## Gold-doped crystals: calculated substitution energy, distance to the site's neighbours and change in volume per atom

Here we look at 11 gold-doped crystals. Their substitution energy, distance to the site's neighbours and change in volume per atom, as listed below, are results of calculations with PET-MAD-S 1.6, performed in UPET 0.3.1.

```
crystal     crystal structure                                                             defect  substitution energy (eV)  mean distance to neighbours (Å)  change in volume (%)
Ba2CuHgO4              P4/mmm                                         Au-doped, cell of 32 atoms                      1.86                           2.0323                   3.0
Mg3CuO4                 Pm-3m                                         Au-doped, cell of 32 atoms                      2.92                           2.2771                   3.5
Cu2ZnSnS4                 I-4                                         Au-doped, cell of 32 atoms                      2.20                           2.4425                  -0.9
HgCdSe2                  P3m1                                         Au-doped, cell of 36 atoms                      2.19                           2.5964                  -0.6
Cd3HgSe4                 P3m1                                         Au-doped, cell of 32 atoms                      2.22                           2.6019                  -0.6
Hg2TeS                    R3m                                         Au-doped, cell of 28 atoms                      0.84                           2.6120                  -1.6
Al6CoNiCu2               P3m1                                         Au-doped, cell of 30 atoms                     -0.12                           2.6580                   1.7
Rh2Ru5                   C2/m                                         Au-doped, cell of 35 atoms                      0.76                           2.7400                   0.8
AlRu                   P4/mmm  Au-doped, +3% biaxial strain in the (001) plane, cell of 32 atoms                     -0.44                           2.8248                   0.7
Ca2Mg3In                 R-3m                                         Au-doped, cell of 24 atoms                     -1.13                           2.9612                  -3.1
Li4In2CdPd                R3m                                         Au-doped, cell of 32 atoms                     -0.72                           2.9956                  -1.3
```

There is a general tendency for the substitution energy to be lower where the distance to the site's neighbours is larger. The trend does not hold for Au-doped Cd3HgSe4 and Au-doped Ba2CuHgO4. Although the distance to the site's neighbours of Au-doped Cd3HgSe4 is larger (2.6019 Å compared with 2.0323 Å), its substitution energy of 2.22 eV is higher than the 1.86 eV of Au-doped Ba2CuHgO4. Of the crystals in the table, Au-doped Mg3CuO4 has the highest substitution energy, 2.92 eV, and Au-doped Ca2Mg3In has the lowest, -1.13 eV.

The defects considered here are neutral, and their energies refer to atoms exchanged with the pure elements.